### The distance to the site's neighbours, substitution energy and change in volume per atom of bromine-doped crystals that contain sulfur

In the table, 7 bromine-doped crystals that contain sulfur appear with their distance to the site's neighbours, substitution energy and change in volume per atom. Each value was calculated with r2SCAN+D3(BJ)-ATM in the unnamed code.

| crystal | crystal structure | defect | mean distance to neighbours (Å) | substitution energy (eV) | change in volume (%) |
|---|---|---|---|---|---|
| PdS | P4_2/m | Br-doped, cell of 32 atoms | 2.493 | 0.8 | 1.66 |
| MoSeS | R3m | Br-doped, −3% biaxial strain in the (0001) plane, cell of 36 atoms | 2.589 | 1.6 | 0.76 |
| CuAsS | Pnma | Br-doped, cell of 24 atoms | 2.618 | 0.9 | 2.87 |
| Cu2AgPS4 | Pmn2_1 | Br-doped, cell of 32 atoms | 2.633 | 0.9 | 2.84 |
| CdCu2GeS4 | Pmn2_1 | Br-doped, cell of 32 atoms | 2.650 | 1.1 | 2.39 |
| ZrTiSe2S2 | P3m1 | Br-doped, cell of 24 atoms | 2.715 | −0.2 | 1.66 |
| In4SeS3 | Pm | Br-doped, cell of 32 atoms | 2.912 | 0.4 | −1.85 |

The change in volume per atom was largest for Br-doped CuAsS and smallest for Br-doped In4SeS3, with values of 2.87 % and −1.85 %. The change in volume per atom did not follow the substitution energy in any clear way here. The 3 crystals that contain selenium had a mean change in volume per atom of 0.19 %, against 2.44 % for the rest. The defects carried no charge. Their energies assumed that atoms were exchanged with the pure elements.